**Computed electronic permittivity, effective electron mass, mean nearest-neighbour distance and shear modulus for crystals of space group P-62m**

For 7 crystals of space group P-62m, I calculated the electronic permittivity, effective electron mass, mean nearest-neighbour distance and shear modulus with PBEsol as implemented in VASP. The results are collected in the following table.

| crystal | electronic relative permittivity | electron mass (mₑ) | mean nearest-neighbour distance (Å) | shear modulus (GPa) |
|---|---|---|---|---|
| Mg6SeS5 | 5.70 | 0.408 | 2.581 | 43.95 |
| Mg6Se5S | 6.50 | 0.249 | 2.670 | 36.75 |
| ThCs2F6 | 2.56 | 0.908 | 2.475 | 18.00 |
| Ba2SrCl6 | 3.44 | 0.573 | 3.063 | 17.85 |
| Mg4AsCl5 | 3.50 | 0.298 | 2.518 | 10.93 |
| Mg4AsBr3Cl2 | 3.92 | 0.263 | 2.562 | 10.84 |
| Mg4AsBr5 | 3.99 | 0.239 | 2.603 | 9.20 |

The electronic permittivity ranges from 2.56 for ThCs2F6 to 6.50 for Mg6Se5S. Looking at the effective electron masses and electronic permittivities together, a larger effective electron mass is mostly accompanied by a lower electronic permittivity. For Mg6SeS5 and Mg4AsBr3Cl2, the trend is reversed: Mg6SeS5 has the larger effective electron mass of the two (0.408 mₑ and 0.263 mₑ), but the electronic permittivity of Mg6SeS5 (5.70) is higher than that of Mg4AsBr3Cl2 (3.92).